This table lists density and maximum atomic spin moment for 14 crystals that contain chromium, all calculated with PBE in VASP.

| crystal | density (g/cm³) | max. spin moment of an atom (μB) |
|---|---|---|
| Cr2MoO9 (P4/mmm) | 3.775 | 0.23 |
| Nb4CrN5 (P-6m2) | 7.736 | 0.68 |
| Cr3FeSi4 (R3) | 5.656 | 0.85 |
| MnCr4FeB4 (P4/m) | 6.832 | 1.55 |
| CrMoCN (R3m) | 7.463 | 1.58 |
| TiCrN2 (P6_3/mmc) | 5.742 | 1.82 |
| CrIrO4 (Cmmm) | 8.251 | 1.99 |
| Ti4CrWN6 (C2/m) | 7.391 | 2.13 |
| Cr2SbP (P-6m2) | 6.365 | 2.34 |
| NaCrO2 (R-3m) | 4.214 | 2.82 |
| CrBiO3 (R32) | 7.775 | 2.84 |
| CrFeS2 (P-3m1) | 4.838 | 2.94 |
| LiCrSeS (R3m) | 4.086 | 2.95 |
| MnCr2O4 (spinel) | 4.888 | 4.25 |

If you try to line up density against maximum atomic spin moment here, no pattern really shows up. Of the crystals listed, 4 contain nitrogen. Their density averages 7.083 g/cm³, against 5.668 g/cm³ for the remaining ones.